Crystals of space group I4/mmm that contain germanium: density, mean nearest-neighbour distance and lattice parameter c

This table holds calculated values of the density, mean nearest-neighbour distance and lattice parameter c for 10 crystals of space group I4/mmm that contain germanium. All calculations used CHGNet 0.3.0 and were run in the chgnet package.

| crystal | density (g/cm³) | mean nearest-neighbour distance (Å) | c (Å) |
|---|---|---|---|
| MoGe2 | 8.627 | 2.6654 | 8.3130 |
| WGe2 | 11.762 | 2.6643 | 8.3313 |
| LaNi2Ge2 | 7.616 | 2.5683 | 9.8924 |
| YNi2Ge2 | 7.204 | 2.5140 | 9.9281 |
| ThRu2Ge2 | 10.419 | 2.6297 | 9.9373 |
| SrNi2Ge2 | 6.543 | 2.5667 | 10.1280 |
| LaCo2Ge2 | 7.783 | 2.5328 | 10.3306 |
| CaMn2Ge2 | 5.602 | 2.5798 | 10.9493 |
| Ca2GeO4 | 4.246 | 2.0073 | 11.8267 |
| Ba2GeO4 | 6.296 | 2.1872 | 13.2708 |

At the top of the range in lattice parameter c sits Ba2GeO4 with 13.2708 Å, and at the bottom MoGe2 with 8.3130 Å. In most cases, the crystal with the higher density has the smaller lattice parameter c. An example that does not fit is ThRu2Ge2, whose density (10.419 g/cm³) is higher than that of LaNi2Ge2 (7.616 g/cm³), although its lattice parameter c (9.9373 Å) is larger than that of LaNi2Ge2 (9.8924 Å). A further exception is LaCo2Ge2 compared with YNi2Ge2. The density of LaCo2Ge2 is higher (7.783 g/cm³ versus 7.204 g/cm³), while its lattice parameter c is larger (10.3306 Å versus 9.9281 Å).